# Table of lattice parameter c and mean nearest-neighbour distance: crystals of space group P2_1/c that contain nitrogen

We ran PBEsol calculations in VASP 6.6.1 for 10 crystals of space group P2_1/c that contain nitrogen, and the table shows the resulting lattice parameter c and mean nearest-neighbour distance.

```
crystal   c (Å)  mean nearest-neighbour distance (Å)
NbNO     5.1681                                 2.00
SrVN2    5.5761                                 2.00
SbNO     5.7926                                 2.03
Zn3N2O8  7.7675                                 1.52
ZnGeN2   5.4710                                 1.89
TaSeN    5.6500                                 2.22
BeInN    5.8721                                 1.88
LiCdN    7.4010                                 2.08
BeAgN    5.5415                                 1.83
TaSN     5.4588                                 2.20
```

Knowing the mean nearest-neighbour distance of a crystal here tells you little about its lattice parameter c. If you sort by mean nearest-neighbour distance, TaSeN comes out on top with 2.22 Å, while Zn3N2O8 sits at the bottom with 1.52 Å.